Below are the density, formation energy and mean nearest-neighbour distance for 7 crystals that contain hafnium, calculated with LDA as implemented in VASP 6.6.1. The mean atomic mass is included for reference and follows from the formula, not from any calculation.

```
crystal,structure,density (g/cm³),mean atomic mass (u),formation energy (eV/atom),mean nearest-neighbour distance (Å)
HfV2WO8,Cmmm,7.744,49.35,-2.89,1.946
ZrHfS4,P-6m2,5.324,66.33,-1.49,2.542
Hf3TiMo2N6,P-62m,11.608,71.61,-1.61,2.157
SrHfN2,R-3m,8.935,73.53,-1.77,2.315
HfSi2,Fddd,8.382,78.22,-0.61,2.610
ZrHf2Se2S4,C2/m,6.198,81.60,-1.58,2.539
Hf2Ru2AsP,P-6,12.278,110.84,-1.00,2.507
```

Of all the entries, HfSi2 shows the highest formation energy (-0.61 eV/atom) and HfV2WO8 the lowest (-2.89 eV/atom). Crystals with a larger mean nearest-neighbour distance tend to have a higher formation energy as well, though the trend is not strict. One pair that goes against the trend is ZrHfS4 and Hf2Ru2AsP. The mean nearest-neighbour distance is 2.542 Å for ZrHfS4 and 2.507 Å for Hf2Ru2AsP, while the formation energy is -1.49 eV/atom and -1.00 eV/atom, so the formation energy of ZrHfS4 is lower despite its larger mean nearest-neighbour distance.